For 6 sheets that contain antimony, the band gap and mean nearest-neighbour distance given here were calculated with PBE+D4, using VASP.

```
crystal,form,band gap (eV),mean nearest-neighbour distance (Å)
Sb2Te2Se,3 layers,0.201,2.96
Sb2Te3,2 layers,0.524,2.90
Sb2TeSe2,2 layers,0.434,2.87
BiSbSe3,"turned 180°, Se over Sb",0.402,2.86
Sb2Se3,single layer,0.587,2.83
Sb2S3,single layer,0.753,2.70
```

Of all entries, the band gap is largest for Sb2S3 and smallest for Sb2Te2Se, the values being 0.753 eV and 0.201 eV respectively. In general, a larger mean nearest-neighbour distance goes together with a smaller band gap in this set, although the relation is not strict. Sb2Te3 and BiSbSe3 illustrate that the relation is not strict: Sb2Te3 has the larger mean nearest-neighbour distance of the two (2.90 Å against 2.86 Å), yet the larger band gap (0.524 eV against 0.402 eV). The 3 crystals that contain tellurium have a mean band gap of 0.386 eV, against 0.581 eV for the remaining entries.